Density and band gap for a set of crystals that contain germanium

Here we give the density and band gap of 12 crystals that contain germanium. The values come from r2SCAN calculations in the unnamed plane-wave code. The calculations do not give the mean atomic mass. We obtain it from the formula.

```
crystal      structure  density (g/cm³)  mean atomic mass (u)  band gap (eV)
GeSnO4         P-42_1m            6.633                  42.6            1.8
ScZn2Ge2        I4/mmm            6.084                  64.2            0.0
Ag2GeTe3        Cmc2_1            5.916                 111.9            0.3
ZrSiGe2O8         Pmmm            5.462                  32.7            1.9
Zr2TiGeO8         Cmm2            5.266                  35.9            2.6
Zr4Si7Ge            Cm            5.178                  52.8            0.0
Si6Ge2Sn3C          P3            4.367                  56.8            0.2
Si4GeSnC2           Pm            4.073                  41.0            0.4
Si6Ge5C           P31m            3.966                  45.3            0.4
Si2GeC           P-4m2            3.877                  35.2            0.0
Zr2Si3GeO12         P2            3.285                  29.5            5.0
Si4GeC3O16          C2            2.963                  19.9            6.2
```

In most cases, a crystal with a larger band gap has a lower mean atomic mass. This is a tendency, not a law. Si2GeC and Si6Ge5C are a counterexample. With 0.4 eV against 0.0 eV, Si6Ge5C has the larger band gap. But its mean atomic mass is higher: 45.3 u, against 35.2 u for Si2GeC. Of the crystals here, 5 contain oxygen. For them the mean band gap is 3.5 eV, against 0.2 eV for the others. A calculated result does not mean the crystal can be made. Some of the crystals here are known only on paper.